The elastic constant C12 and effective hole mass of crystals that contain nickel

Each of the 6 crystals that contain nickel in the table has its elastic constant C12 and effective hole mass from a calculation with PBEsol, run in VASP.

```
crystal	structure	C12 (GPa)	hole mass (mₑ)
Ti2NiPtGe2	R3m	115.97	1.027
TiNiSn	half-Heusler	84.90	0.924
Hf2NiPtGe2	R3m	111.58	0.557
HfNiGe	half-Heusler	101.56	0.531
Hf2NiPtSn2	R3m	99.16	0.521
ScNiAs	half-Heusler	82.61	0.307
```

As a rule, though not without exceptions, a larger effective hole mass goes with a higher elastic constant C12 in this table. The tendency does not hold for TiNiSn and HfNiGe. The effective hole mass of TiNiSn is larger (0.924 mₑ against 0.531 mₑ), but its elastic constant C12 is lower (84.90 GPa against 101.56 GPa).